This table gives calculated values of the formation energy, density and mean nearest-neighbour distance for 13 crystals that contain calcium. All values come from MACE-MPA-0 calculations run in MACE. Whether all of these crystals can be made is not something these calculations can show. Some exist only as computed structures.

| crystal | formation energy (eV/atom) | density (g/cm³) | mean nearest-neighbour distance (Å) |
|---|---|---|---|
| SrCaZrTiO6 (Pmm2) | −3.294 | 4.341 | 2.042 |
| SrCaTi2O6 (R3m) | −3.267 | 4.360 | 2.019 |
| CaTiO3 (Amm2) | −3.242 | 3.753 | 1.976 |
| CaLa2SnO6 (R-3) | −2.989 | 5.922 | 2.172 |
| CaO2 (C2/c) | −2.119 | 3.087 | 1.799 |
| CaCd2PbO4 (P4/mmm) | −1.402 | 7.129 | 2.316 |
| Ba2CaAs2 (Cmc2_1) | −1.129 | 4.200 | 3.080 |
| Ca6SiCO2 (Fm-3m) | −1.121 | 2.536 | 2.532 |
| Ca6GaN5 (P6_3/mcm) | −0.847 | 3.004 | 2.235 |
| CaIn2 (P6_3/mmc) | −0.448 | 5.490 | 3.050 |
| CaAlCdSi2 (P3m1) | −0.150 | 3.461 | 2.688 |
| CaCu5 (P6/mmm) | −0.128 | 6.445 | 2.587 |
| BaSr2Ca15 (C2/m) | 0.014 | 1.882 | 3.948 |

As a tendency, a crystal with a higher formation energy also has a larger mean nearest-neighbour distance. One exception is CaO2, whose formation energy of −2.119 eV/atom is higher than the −3.294 eV/atom of SrCaZrTiO6, whilst its mean nearest-neighbour distance, 1.799 Å, is smaller than 2.042 Å.